None of the numbers below were measured. The lattice parameter a, Poisson's ratio, phonon-limited resistivity at 300 K and minimum optical phonon frequency of these 10 crystals of space group Im-3m were calculated with PBEsol in the unnamed plane-wave code.

```
crystal,a (Å),Poisson's ratio,resistivity from phonons at 300 K (μΩ cm),min. optical phonon at Γ (cm⁻¹)
Nb3W5,6.385,0.315,4,142.19
Ta3W5,6.385,0.326,4,142.60
Ta3Mo5,6.357,0.326,4,141.24
TaW7,6.333,0.288,4,140.21
Ti3W5,6.282,0.374,16,115.79
V3W5,6.158,0.329,4,148.14
V3Mo5,6.123,0.333,5,188.13
V7Pt,5.936,0.353,17,156.85
V7Rh,5.909,0.400,25,159.80
V7Cu,5.878,0.370,36,130.62
```

- There is no clear trend linking minimum optical phonon frequency and lattice parameter a among these crystals.
- Of all the crystals here, V3Mo5 has the highest minimum optical phonon frequency (188.13 cm⁻¹) and Ti3W5 the lowest (115.79 cm⁻¹).
- In V3W5 148.14 cm⁻¹, Nb3W5 142.19 cm⁻¹, Ta3W5 142.60 cm⁻¹, only one element changes as it moves down its group, and the minimum optical phonon frequency does not follow a single trend.
- Split the table in two. The 5 crystals that contain vanadium average 156.71 cm⁻¹ in minimum optical phonon frequency, the others 136.41 cm⁻¹.